## Record of outward shift of the neighbours, defect formation energy and maximum shift of a host atom for point defects in crystals that contain yttrium

The table below lists the outward shift of the neighbours, defect formation energy and maximum shift of a host atom of 12 point defects in crystals that contain yttrium, all calculated with r2SCAN+rVV10 in the unnamed plane-wave code.

```
crystal	crystal structure	defect	mean outward shift of neighbours (Å)	defect formation energy (eV)	max. shift of a host atom (Å)
LaY3O6	P3m1	La-on-Y antisite (site 3 of 3), cell of 30 atoms	0.1	0.474	0.1
YIr2Si2	I4/mmm	Si-on-Ir antisite, cell of 25 atoms	0.1	2.736	0.1
Y3Sc4InN8	Pmmm	N vacancy (next to 4 Sc and 2 Y), cell of 31 atoms	0.1	4.033	0.1
YPtBi	half-Heusler	Pt-on-Y antisite, cell of 24 atoms	-0.1	5.024	0.1
Y2CS	R-3m	S vacancy, cell of 27 atoms	0.0	5.176	0.0
YNbO4	C2/c	O vacancy (3-fold site), cell of 23 atoms	-0.1	6.553	0.2
La3YO6	P3m1	O vacancy (site 5 of 6), cell of 39 atoms	0.1	6.953	0.1
YTaO4	P2/c	O vacancy (3-fold site), cell of 23 atoms	-0.1	7.013	0.2
Y3Sc4N7	C2/m	Y vacancy (site 2 of 2), cell of 41 atoms	0.2	9.230	0.2
YScInN3	I4mm	Sc vacancy, cell of 29 atoms	0.2	9.610	0.4
Y2ScAlO6	R3	Y vacancy (site 2 of 2), cell of 39 atoms	0.2	13.628	0.3
Y2Mn2O7	Fd-3m	Y vacancy, cell of 43 atoms	-0.1	13.726	0.2
```

The defect formation energy ranged from 0.474 eV for the La-on-Y antisite in LaY3O6 up to 13.726 eV for the Y vacancy in Y2Mn2O7. The table showed a tendency for the defect formation energy to be higher in crystals whose maximum shift of a host atom was larger. One case ran the other way: the La-on-Y antisite in LaY3O6, with the larger maximum shift of a host atom (0.1 Å against 0.0 Å for the S vacancy in Y2CS), had a defect formation energy of 0.474 eV, lower than the 5.176 eV of the S vacancy in Y2CS.

Energies of the neutral defects were referenced to the pure elements, with which atoms were exchanged.